Crystals of space group P3m1 that contain selenium: band gaps

For 11 crystals of space group P3m1 that contain selenium, band gaps were calculated with PBEsol+D3(BJ) in GPAW 26.7.0 and are tabulated below. All crystal structures had been relaxed with PBE prior to these calculations. The column of mean atomic mass follows directly from each formula.

```json
[
  {"crystal": "Cd3Hg3Te4Se2", "mean atomic mass (u)": 133.9, "band gap (eV)": 0.000},
  {"crystal": "ZnHg2SeS2", "mean atomic mass (u)": 101.6, "band gap (eV)": 0.000},
  {"crystal": "Hg2SeS", "mean atomic mass (u)": 128.1, "band gap (eV)": 0.000},
  {"crystal": "Cd3TeSeS", "mean atomic mass (u)": 96.0, "band gap (eV)": 0.000},
  {"crystal": "Cd8Te3Se4S", "mean atomic mass (u)": 101.9, "band gap (eV)": 0.000},
  {"crystal": "Cd8TeSe3S4", "mean atomic mass (u)": 87.0, "band gap (eV)": 0.386},
  {"crystal": "ZnCdSeS", "mean atomic mass (u)": 72.2, "band gap (eV)": 0.955},
  {"crystal": "Mg3Cd3Te5Se", "mean atomic mass (u)": 93.9, "band gap (eV)": 1.033},
  {"crystal": "Zn5CdSe2S4", "mean atomic mass (u)": 60.5, "band gap (eV)": 1.159},
  {"crystal": "MgCdSeS", "mean atomic mass (u)": 61.9, "band gap (eV)": 1.248},
  {"crystal": "MgZnSeS", "mean atomic mass (u)": 50.2, "band gap (eV)": 1.743}
]
```

The 3 crystals that contain magnesium have a mean band gap of 1.341 eV, against 0.312 eV for the rest. Band gap and mean atomic mass tend to move in opposite directions across the table. One departure: Mg3Cd3Te5Se exceeds Cd8TeSe3S4 in band gap (1.033 eV against 0.386 eV), while its mean atomic mass of 93.9 u is higher than the 87.0 u of Cd8TeSe3S4.